Using MACE and MACE-MPA-0, I worked out the change in volume per atom and distance to the site's neighbours of 20 point defects in crystals that contain zirconium. The results are gathered in the table.

| crystal | crystal structure | defect | change in volume (%) | mean distance to neighbours (Å) |
|---|---|---|---|---|
| ZrHfN2 | P-6m2 | 5.56% Se | 3.49 | 2.4936 |
| Zr2CN | P-3m1 | Cl-doped, cell of 36 atoms | 1.78 | 2.5662 |
| Zr4Nb2C3N3 | P-3m1 | 11.1% P | 1.77 | 2.4899 |
| ZrHfSi2O8 | I-4 | Ge-doped, cell of 24 atoms | 1.67 | 1.7802 |
| ZrTi2Pb3O9 | Pmm2 | 5.56% N | 1.03 | 2.0660 |
| Zr3Sn | Pm-3n | Y-doped, cell of 32 atoms | 0.88 | 3.2889 |
| Zr2CS | P6_3/mmc | Se-doped, cell of 32 atoms | 0.86 | 2.7374 |
| ZrTi4N5 | I4/m | O-doped, cell of 30 atoms | 0.55 | 2.2700 |
| Li2ZrTeO6 | R3 | Nb-doped, cell of 40 atoms | 0.27 | 2.0180 |
| ZrNbN2 | P-6m2 | O-doped, cell of 36 atoms | 0.06 | 2.3013 |
| Zr2Rh2BiSb | R3m | Pb-doped, cell of 24 atoms | -0.04 | 2.7948 |
| ZrCoP2 | P4/nmm | 25% Hf | -0.51 | 2.7674 |
| Zr7HfN8 | C2/m | Nb-doped, cell of 32 atoms | -0.59 | 2.3106 |
| SrZrIn6 | P4/mmm | 4.17% Al | -0.85 | 3.2398 |
| MgZrGaRu | F-43m | Ti-doped, cell of 32 atoms | -1.08 | 2.6955 |
| Zr3HfO8 | Amm2 | Nb-doped, cell of 24 atoms | -1.46 | 1.9251 |
| ZrTiTaN3 | P3m1 | V-doped, cell of 24 atoms | -1.48 | 2.1581 |
| ZrSn3S8 | R-3m | 16.7% Ga | -2.40 | 2.5228 |
| ZrSeF2 | P4/mmm | Ti-doped, cell of 32 atoms | -2.45 | 2.0215 |
| SrZrAg2Te4 | Cmm2 | Ca-doped, cell of 32 atoms | -3.18 | 3.1510 |

There is no obvious pattern connecting the distance to the site's neighbours with the change in volume per atom in this set. I find ZrHfN2 with 5.56% Se and ZrSn3S8 with 16.7% Ga close in distance to the site's neighbours (2.4936 Å and 2.5228 Å) but well apart in change in volume per atom (3.49 % and -2.40 %).